## Volume per atom and density in crystals of two elements, computed values

For 19 crystals of two elements, volume per atom and density were computed using revPBE in GPAW 26.7.0, and the results are collected below. Unlike the other columns, the mean atomic mass needs no calculation, only the formula.

```
crystal,structure,volume per atom (Å³),mean atomic mass (u),density (g/cm³)
AgIr,P4/mmm,16.3,150,15.28
SiC,wurtzite,10.7,20,3.12
InPd,CsCl type,18.4,111,10.00
AlRu,CsCl type,13.8,64,7.72
GaAs,wurtzite,24.5,72,4.91
ZrO2,P4_2/nmc,11.7,41,5.84
AlFe,CsCl type,12.2,41,5.65
AlNi,Amm2,12.7,43,5.61
TiSe,NiAs type,17.5,63,6.00
Au2Pb,cubic Laves,22.9,200,14.51
Ga2O3,C2/m,11.5,37,5.43
TiPd,CsCl type,16.3,77,7.85
PbS,rock salt,27.7,120,7.17
CaCd,CsCl type,29.6,76,4.27
Ga2O3,R-3c,10.4,37,5.97
WC,NiAs type,10.7,98,15.24
PtIr,R-3m,15.2,194,21.22
AlNi,CsCl type,12.3,43,5.77
AlCo,CsCl type,11.9,43,6.01
```

The density ranges from 3.12 g/cm³ for SiC to 21.22 g/cm³ for PtIr. In general, mean atomic mass and density go up together here, with a few departures.

Not every pair fits. CaCd has 76 u for the mean atomic mass and Ga2O3 (R-3c) has 37 u, but the density of CaCd (4.27 g/cm³) is lower than that of Ga2O3 (R-3c) (5.97 g/cm³). Volume per atom of CaCd is 29.6 Å³, against 10.4 Å³ for Ga2O3 (R-3c). That is why CaCd is the less dense of the two even with heavier atoms. Density is mean atomic mass over volume per atom. Here too the tendency breaks down. With 72 u, GaAs has a higher mean atomic mass than ZrO2 (41 u). Its density of 4.91 g/cm³ is nonetheless lower than the 5.84 g/cm³ found for ZrO2. GaAs is less dense than ZrO2 although its atoms are heavier. They take up more room: 24.5 Å³ per atom against 11.7 Å³. Since density is mean atomic mass over volume per atom, that accounts for it.